### Calculated density, net spin moment per atom and volume per atom of crystals of three elements

Using VASP with rev-vdW-DF2, we computed the density, net spin moment per atom and volume per atom of 7 crystals of three elements, and the table reports the results. The mean atomic mass in the table is not a result of the calculations but follows directly from the formula.

```json
[
  {"crystal": "CuAs2O4", "structure": "P4_2/mbc", "mean atomic mass (u)": 39.6, "density (g/cm³)": 4.399, "net moment per atom (μB)": 0.14, "volume per atom (Å³)": 15.0},
  {"crystal": "CrBrO", "structure": "Pmmn", "mean atomic mass (u)": 49.3, "density (g/cm³)": 4.711, "net moment per atom (μB)": 1.00, "volume per atom (Å³)": 17.4},
  {"crystal": "Mn2AsBr", "structure": "R3m", "mean atomic mass (u)": 66.2, "density (g/cm³)": 5.167, "net moment per atom (μB)": 0.00, "volume per atom (Å³)": 21.3},
  {"crystal": "Fe3Se2S", "structure": "P4/nmm", "mean atomic mass (u)": 59.6, "density (g/cm³)": 5.707, "net moment per atom (μB)": 0.01, "volume per atom (Å³)": 17.3},
  {"crystal": "VSnSe4", "structure": "P2/m", "mean atomic mass (u)": 80.9, "density (g/cm³)": 5.820, "net moment per atom (μB)": 0.10, "volume per atom (Å³)": 23.1},
  {"crystal": "VMoSe4", "structure": "P-6m2", "mean atomic mass (u)": 77.1, "density (g/cm³)": 6.314, "net moment per atom (μB)": 0.14, "volume per atom (Å³)": 20.3},
  {"crystal": "PtReSe4", "structure": "P3m1", "mean atomic mass (u)": 116.2, "density (g/cm³)": 8.939, "net moment per atom (μB)": 0.15, "volume per atom (Å³)": 21.6}
]
```

In general, the mean atomic mass is higher where the volume per atom is larger, with some exceptions. An example that departs from the trend is CrBrO. Its volume per atom of 17.4 Å³ lies above the 17.3 Å³ of Fe3Se2S, yet its mean atomic mass is lower: 49.3 u against 59.6 u. The largest volume per atom in the table belongs to VSnSe4 (23.1 Å³), and the smallest to CuAs2O4 (15.0 Å³). For Mn2AsBr and PtReSe4, the volume per atom is nearly the same, 21.3 Å³ and 21.6 Å³, whereas the mean atomic mass differs clearly, 66.2 u compared with 116.2 u. Taking only the 4 crystals that contain selenium, the mean volume per atom comes to 20.6 Å³. Over all other entries it is 17.9 Å³.